The table below collects the formation energy and mean nearest-neighbour distance for 16 crystals of three elements, computed with PBE in SIESTA.

| crystal | structure | formation energy (eV/atom) | mean nearest-neighbour distance (Å) |
|---|---|---|---|
| Ge2Sn3C9 | R3m | 1.020 | 1.8390 |
| Si2Ge3Sn | I-4m2 | 0.054 | 2.4990 |
| Ru4Si3Pb | R3 | -0.166 | 2.4657 |
| TaAlAs | C2 | -0.215 | 2.6541 |
| Ca6AlAu | C2/m | -0.220 | 3.1600 |
| Ga4SbAs3 | P-43m | -0.292 | 2.5430 |
| Al5Ga3Au4 | P-43m | -0.305 | 2.6406 |
| Pd4Si3Ge | Cmc2_1 | -0.491 | 2.4875 |
| Ti5Pd3Si8 | Pm | -0.565 | 2.4823 |
| La2CdPd2 | P4/mbm | -0.771 | 2.9508 |
| Al2RhRu | P4/mmm | -0.882 | 2.6044 |
| Al4RhIr3 | Im-3m | -0.968 | 2.6124 |
| Y3AlN4 | P-43m | -1.486 | 2.1013 |
| CsMgI3 | P6_3/mmc | -1.595 | 3.2004 |
| CsNaCl2 | R-3m | -2.065 | 3.0947 |
| ScBiO3 | R3c | -2.403 | 2.1369 |

There is no obvious connection in this table between the formation energy of a crystal and its mean nearest-neighbour distance. Of all the crystals here, CsMgI3 gives the largest mean nearest-neighbour distance, 3.2004 Å, and Ge2Sn3C9 the smallest mean nearest-neighbour distance, 1.8390 Å.